# Computed Debye temperature, density, elastic constant C33 and elastic constant C13 of crystals of space group R-3c that contain oxygen

We compute the Debye temperature, density, elastic constant C33 and elastic constant C13 of 7 crystals of space group R-3c that contain oxygen with CHGNet 0.3.0, using the chgnet package, and collect the results in the table.

```json
[
  {"crystal": "Al2O3", "elastic Debye temperature (K)": 880, "density (g/cm³)": 3.862, "C33 (GPa)": 393.75, "C13 (GPa)": 117},
  {"crystal": "Ga2O3", "elastic Debye temperature (K)": 459, "density (g/cm³)": 6.206, "C33 (GPa)": 238.90, "C13 (GPa)": 124},
  {"crystal": "Ca3TiCoO6", "elastic Debye temperature (K)": 489, "density (g/cm³)": 3.962, "C33 (GPa)": 216.50, "C13 (GPa)": 61},
  {"crystal": "Sr3CoIrO6", "elastic Debye temperature (K)": 296, "density (g/cm³)": 6.624, "C33 (GPa)": 146.68, "C13 (GPa)": 64},
  {"crystal": "In2O3", "elastic Debye temperature (K)": 343, "density (g/cm³)": 6.955, "C33 (GPa)": 141.79, "C13 (GPa)": 83},
  {"crystal": "Gd2O3", "elastic Debye temperature (K)": 315, "density (g/cm³)": 7.724, "C33 (GPa)": 133.47, "C13 (GPa)": 90},
  {"crystal": "CdCO3", "elastic Debye temperature (K)": 315, "density (g/cm³)": 4.734, "C33 (GPa)": 74.42, "C13 (GPa)": 67}
]
```

The density ranges from 3.862 g/cm³ for Al2O3 to 7.724 g/cm³ for Gd2O3. Crystals with a higher Debye temperature mostly have a lower density. In2O3 and CdCO3 run against this tendency: In2O3 has the higher Debye temperature of the two (343 K against 315 K), yet its density, 6.955 g/cm³, is higher than that of CdCO3, 4.734 g/cm³. The density grows at every step of the series Al2O3 3.862 g/cm³, Ga2O3 6.206 g/cm³, In2O3 6.955 g/cm³.